The table holds calculated maximum shift of a host atom and defect formation energy of 21 point defects in crystals that contain selenium. Method: rVV10. Program: unnamed code.

```
crystal      crystal structure                                             defect  max. shift of a host atom (Å)  defect formation energy (eV)
GeSb2Te2Se2                R3m                  Sb interstitial, cell of 29 atoms                            1.0                          2.19
Zr4Te3Se3S2               P3m1         Se vacancy (site 3 of 3), cell of 47 atoms                            0.7                          2.28
Hf4TiSe10                P-3m1                       Ti vacancy, cell of 59 atoms                            0.7                          4.29
TiMnSe3                     Cm                       Ti vacancy, cell of 29 atoms                            0.7                          2.42
W4Te3Se5                    Cm   Se-on-W antisite (site 3 of 4), cell of 24 atoms                            0.6                          2.87
Ge3SnTeSe3                  Pm                       Te vacancy, cell of 31 atoms                            0.5                          1.76
W3MoTe4Se4                  Pm   W-on-Te antisite (site 4 of 4), cell of 24 atoms                            0.4                          3.86
Zr3TiSe3S5                P3m1          S vacancy (site 2 of 5), cell of 35 atoms                            0.3                          3.54
Zr2Hf3Se7S3               P3m1         Se vacancy (site 2 of 7), cell of 44 atoms                            0.3                          3.03
W2Mo2Se3S5                P3m1          W vacancy (next to 6 S), cell of 35 atoms                            0.3                          4.84
TaWSeS3                   P3m1                  Cu interstitial, cell of 37 atoms                            0.2                          1.50
TiSnSeS3                  P3m1   Se-on-S antisite (site 1 of 6), cell of 36 atoms                            0.2                          0.50
WMoSe4                   P-6m2                  Mo interstitial, cell of 25 atoms                            0.2                          4.14
SnPbTeSe2                  R3m                Pb-on-Sn antisite, cell of 35 atoms                            0.2                          0.23
WSe2                  P6_3/mmc                 W-on-Se antisite, cell of 24 atoms                            0.2                          4.84
W2Mo2Te7Se                  Pm         Te vacancy (site 5 of 7), cell of 23 atoms                            0.1                          2.53
Zr3Te2Se4                 P3m1         Se vacancy (site 3 of 4), cell of 35 atoms                            0.1                          3.58
Mo2Te3Se                  P3m1         Te vacancy (site 3 of 3), cell of 23 atoms                            0.1                          2.60
TaSn2Se4S2                P3m1  Se-on-S antisite (next to 3 Sn), cell of 36 atoms                            0.1                          0.32
MoSeS                     Pnma                        S vacancy, cell of 23 atoms                            0.1                          3.26
TiMoSe2S2                 P3m1  S-on-Se antisite (next to 3 Ti), cell of 24 atoms                            0.1                         -0.54
```

No clear link between the defect formation energy and the maximum shift of a host atom appears here. Conditions: neutral defects, with atoms exchanged with the pure elements.